Table of elastic constant C44 and bulk modulus for crystals of four elements

For 14 crystals of four elements, the elastic constant C44 and bulk modulus were calculated with PBEsol, using the unnamed code, and are listed below.

| crystal | structure | C44 (GPa) | bulk modulus (GPa) |
|---|---|---|---|
| TiNbAlC | P-6m2 | 132 | 168.50 |
| LuGa2InO6 | P-3m1 | 100 | 184.85 |
| TaAlNiRu | P4mm | 91 | 210.38 |
| Ba2VInO6 | P4/mmm | 78 | 140.64 |
| ZrHfGe2O8 | I-4 | 76 | 227.27 |
| SrCaZr2O6 | Fm-3m | 69 | 165.63 |
| SnPbSeS | R3m | 51 | 57.15 |
| Li5HfAs2N | P4/mmm | 42 | 68.24 |
| AlIn2AsP2 | P3m1 | 30 | 68.18 |
| Al2InSbAs2 | P3m1 | 25 | 57.34 |
| Mg2InAgS4 | I-42m | 24 | 59.77 |
| Zn5Te2Se2S | R3m | 23 | 59.18 |
| In4SbAs2P | P3m1 | 20 | 53.33 |
| K2ZnCdP2 | P-6m2 | 16 | 36.23 |

Crystals with a higher bulk modulus tend to have a higher elastic constant C44. ZrHfGe2O8 and TiNbAlC depart from this tendency. The bulk modulus of ZrHfGe2O8 is higher (227.27 GPa against 168.50 GPa), but its elastic constant C44 is lower (76 GPa against 132 GPa). The elastic constant C44 ranges from 16 GPa for K2ZnCdP2 to 132 GPa for TiNbAlC.